The following table holds the elastic constant C13, volume per atom, effective electron mass and minimum optical phonon frequency of 13 crystals that contain silicon. Each value was obtained from a PBEsol calculation in GPAW.

```
crystal     structure  C13 (GPa)  volume per atom (Å³)  electron mass (mₑ)  min. optical phonon at Γ (cm⁻¹)
SnSiO4          I-4m2     144.84                  11.2                0.30                           148.89
ScTaSi2O8       I-4m2     152.47                  10.4                1.64                           129.23
ZnSiCS            R3m      64.45                  13.9                0.32                           119.58
SiSn3O8           R-3     119.75                  10.1                0.17                            88.98
CdSiCS           P3m1      59.87                  15.4                0.32                            80.08
ZnSiO3           R-3c      72.42                  10.6                0.31                            73.49
MgSiAs2         I-42d      53.42                  23.4                0.34                            70.90
BeCdSi2As4        I-4      54.94                  21.2                0.24                            70.77
SiGe2            P3m1      33.03                  21.9                0.27                            60.60
Na2CdSiS4       I-42m      30.22                  23.9                0.26                            59.50
SiGe         P6_3/mmc      33.76                  21.4                0.17                            59.14
SiPbC2           P3m1      57.42                  13.9                0.12                            51.63
CdSiAs2         I-42d      54.66                  23.7                0.05                            45.29
```

- The elastic constant C13 and the volume per atom broadly run in opposite directions.
- One exception is CdSiAs2. Its elastic constant C13 of 54.66 GPa exceeds the 33.03 GPa of SiGe2, but its volume per atom (23.7 Å³) is larger than that of SiGe2 (21.9 Å³).
- Of all crystals in the table, ScTaSi2O8 has the highest elastic constant C13, at 152.47 GPa. The lowest elastic constant C13 belongs to Na2CdSiS4, at 30.22 GPa.
- For the 4 crystals that contain oxygen, the mean elastic constant C13 is 122.37 GPa. It is 49.09 GPa for all other crystals.